This table brings together 19 crystals of space group P2/m and reports their density, mean nearest-neighbour distance and formation energy, which we compute with PBEsol in VASP 6.6.1.

```
crystal,density (g/cm³),mean nearest-neighbour distance (Å),formation energy (eV/atom)
Ir3WO8,11.36,1.96,-1.1524
Al2GaInN4,6.31,2.08,-0.5963
Ti6CN5,5.44,2.10,-1.7978
Sc2AlGaN4,4.97,2.11,-1.3542
Zr2TiN3,6.82,2.19,-1.9085
YScAlInN4,5.96,2.20,-1.1915
Sc5GaN6,4.79,2.20,-1.7419
Zr6CN5,7.28,2.28,-1.8191
Ta6P5C,11.46,2.37,-0.5372
Co5Ni,9.43,2.44,0.0134
Al7Co3Ni2Pt2,8.42,2.48,-0.7152
Cu3AuGe4,8.72,2.49,0.0338
Al3CuAg,5.21,2.53,-0.0616
CrCoSb4,8.13,2.55,-0.0503
CoCu2AuSn4,9.49,2.61,-0.0973
CoAgAu2Sn4,10.42,2.65,-0.1268
TiMo7,9.75,2.70,-0.0794
HfNb3,10.35,2.82,0.0481
Pb8Se5S3,8.14,2.99,-0.5379
```

On the whole, the mean nearest-neighbour distance grows with the formation energy: where the formation energy is higher, the mean nearest-neighbour distance is mostly larger too. Co5Ni and Pb8Se5S3 run against this trend: Co5Ni has the higher formation energy (0.0134 eV/atom against -0.5379 eV/atom), yet its mean nearest-neighbour distance is smaller, 2.44 Å against 2.99 Å. Of the crystals in the table, 7 contain nitrogen. Their mean formation energy is -1.4870 eV/atom, against -0.2719 eV/atom for the remainder. With almost equal formation energy (-0.5372 eV/atom for Ta6P5C, -0.5379 eV/atom for Pb8Se5S3), the two crystals still reach quite different values of mean nearest-neighbour distance, 2.37 Å and 2.99 Å.